The following table gathers 14 films that contain tungsten, together with their work function and density of states near the Fermi level as calculated at the PBE level in Quantum ESPRESSO. The crystal structures used here had been relaxed beforehand with PBEsol.

<table>
<tr><th>crystal</th><th>crystal structure</th><th>film</th><th>work function (eV)</th><th>DOS within 0.2 eV of the Fermi level (states/eV per atom)</th></tr>
<tr><td>TaW(100)</td><td>–</td><td>8 Å, Ta at the surface</td><td>4.00</td><td>0.985</td></tr>
<tr><td>NiPtW(010)</td><td>Imm2</td><td>9.4 Å</td><td>4.93</td><td>0.920</td></tr>
<tr><td>Ta7Ru2W5(100)</td><td>–</td><td>11 Å, Ru at the surface</td><td>3.96</td><td>0.856</td></tr>
<tr><td>NbW(010)</td><td>Cmmm</td><td>9.0 Å</td><td>4.60</td><td>0.838</td></tr>
<tr><td>W2Mo3(100)</td><td>C2/m</td><td>10.5 Å</td><td>4.10</td><td>0.828</td></tr>
<tr><td>NbW2Mo(010)</td><td>–</td><td>9 Å, Nb at the surface</td><td>4.62</td><td>0.705</td></tr>
<tr><td>TaW2Mo(010)</td><td>–</td><td>9 Å, Ta at the surface</td><td>4.76</td><td>0.699</td></tr>
<tr><td>WMo(110)</td><td>CsCl type</td><td>13.3 Å</td><td>4.67</td><td>0.674</td></tr>
<tr><td>WSiGe(110)</td><td>I4mm</td><td>9.2 Å</td><td>4.36</td><td>0.585</td></tr>
<tr><td>WMoSi4(100)</td><td>–</td><td>8 Å, Si at the surface</td><td>4.48</td><td>0.552</td></tr>
<tr><td>ZrWC2(11-20)</td><td>–</td><td>9 Å, W at the surface</td><td>3.82</td><td>0.531</td></tr>
<tr><td>WSi2(110)</td><td>I4/mmm</td><td>9.1 Å</td><td>4.32</td><td>0.479</td></tr>
<tr><td>W4Mo(0001)</td><td>R-3m</td><td>18.2 Å</td><td>4.12</td><td>0.475</td></tr>
<tr><td>Ta2WCN2(10-10)</td><td>–</td><td>9 Å, C at the surface</td><td>4.63</td><td>0.473</td></tr>
</table>

The density of states near the Fermi level ranges from 0.473 states/eV per atom for Ta2WCN2(10-10) up to 0.985 states/eV per atom for TaW(100). A plot of the work function against the density of states near the Fermi level would show the points scattered without a clear trend. Grouping the crystals gives the following means for the density of states near the Fermi level: 0.539 states/eV per atom for the 3 that contain silicon, and 0.726 states/eV per atom for the remainder.